**Computed longitudinal speed of sound and elastic constant C11 of crystals of space group R3m**

For 9 crystals of space group R3m, the table gives the longitudinal speed of sound and elastic constant C11. These values come from calculations with PET-MAD-S 1.6, carried out in UPET. Unlike the other columns, the mean atomic mass needs no calculation beyond the chemical formula.

| crystal | longitudinal speed of sound (km/s) | mean atomic mass (u) | C11 (GPa) |
|---|---|---|---|
| NbSiC2 | 8.17 | 36 | 347.65 |
| ZnGeN2 | 6.82 | 42 | 303.80 |
| Y2ClF | 4.66 | 58 | 97.06 |
| TiTaNb2N4 | 6.44 | 59 | 360.46 |
| Mg2SnPb2S5 | 4.44 | 74 | 97.70 |
| HfNbSiC | 5.59 | 78 | 264.54 |
| CuAgBr2 | 2.89 | 83 | 45.28 |
| Cd6Hg2Te6SeS | 3.08 | 122 | 63.86 |
| AgAuSn | 2.87 | 141 | 79.01 |

- As a rule, though not a strict one, the crystals with a higher mean atomic mass are those with a lower longitudinal speed of sound.
- One exception is TiTaNb2N4 compared with Y2ClF. Although the mean atomic mass of TiTaNb2N4 is higher, at 59 u against 58 u, its longitudinal speed of sound of 6.44 km/s is higher than the 4.66 km/s of Y2ClF.
- Of all the crystals listed, NbSiC2 has the highest longitudinal speed of sound (8.17 km/s) and AgAuSn the lowest (2.87 km/s).
- Among the crystals, 3 contain niobium. Their mean longitudinal speed of sound is 6.73 km/s, whereas that of the others is 4.13 km/s.